The table below lists the surface energy, density of states near the Fermi level and work function of 8 films that contain silicon. All values were calculated with PBEsol in GPAW.

| crystal | crystal structure | film | surface energy (J/m²) | DOS within 0.2 eV of the Fermi level (states/eV per atom) | work function (eV) |
|---|---|---|---|---|---|
| CsSi(001) | Cmcm | 11.7 Å | 0.323 | 0.34 | 1.683 |
| NiSi(001) | Pnma | 5.6 Å | 2.171 | 0.64 | 4.367 |
| WSiGe(100) | C2/m | 12.0 Å | 2.246 | 0.63 | 4.556 |
| TiNbSi4(010) | Amm2 | 5.3 Å | 2.182 | 0.68 | 4.603 |
| VW3Si6Ge2(100) | C2/m | 3.9 Å | 2.205 | 1.06 | 4.642 |
| CoNiSiGe(001) | P2_1 | 4.5 Å | 1.206 | 0.62 | 4.683 |
| TiSiGe(001) | P2/c | 6.0 Å | 1.908 | 0.70 | 4.704 |
| CoSi2(111) | fluorite | 18.4 Å | 1.737 | 0.48 | 5.164 |

The surface energy and the density of states near the Fermi level tend to go together in this table: a higher surface energy usually comes with a higher density of states near the Fermi level. Compare WSiGe(100) with TiSiGe(001). Although WSiGe(100) has the higher surface energy (2.246 J/m² versus 1.908 J/m²), its density of states near the Fermi level of 0.63 states/eV per atom is lower than the 0.70 states/eV per atom of TiSiGe(001).